Table of Young's modulus and bulk modulus for crystals that contain zinc

This section collects Young's modulus and bulk modulus for 14 crystals that contain zinc. All values are my own PBE results from VASP.

| crystal | structure | Young's modulus (GPa) | bulk modulus (GPa) |
|---|---|---|---|
| MgZnSiO4 | Imma | 235 | 179 |
| Mg3Zn2O5 | Immm | 221 | 157 |
| ZnAl3FeNi3 | P4mm | 199 | 161 |
| ZnFe2Co | P4/mmm | 180 | 166 |
| ZnPd | P4/mmm | 136 | 141 |
| MgZn5O6 | P31m | 113 | 127 |
| ZnBe3TeSe2S | Cm | 105 | 68 |
| LiZn2Ru | Heusler | 103 | 109 |
| MgZn2Se2S | P-3m1 | 93 | 71 |
| Zn2CdO3 | P3m1 | 81 | 111 |
| NaZnH3 | cubic perovskite | 69 | 50 |
| Zn4TeSe2O | P-42m | 68 | 62 |
| ZnTe | P6_222 | 65 | 48 |
| Zn3Cd2TeSe4 | Imm2 | 53 | 49 |

I see a general tendency for bulk modulus and Young's modulus to increase together. Zn2CdO3 goes against this. Its bulk modulus is higher than that of ZnBe3TeSe2S (111 GPa against 68 GPa), yet its Young's modulus is lower (81 GPa against 105 GPa). ZnFe2Co and Mg3Zn2O5 likewise go against the tendency. Although ZnFe2Co has the higher bulk modulus of the two, at 166 GPa versus 157 GPa for Mg3Zn2O5, its Young's modulus of 180 GPa is lower than that of Mg3Zn2O5, which is 221 GPa.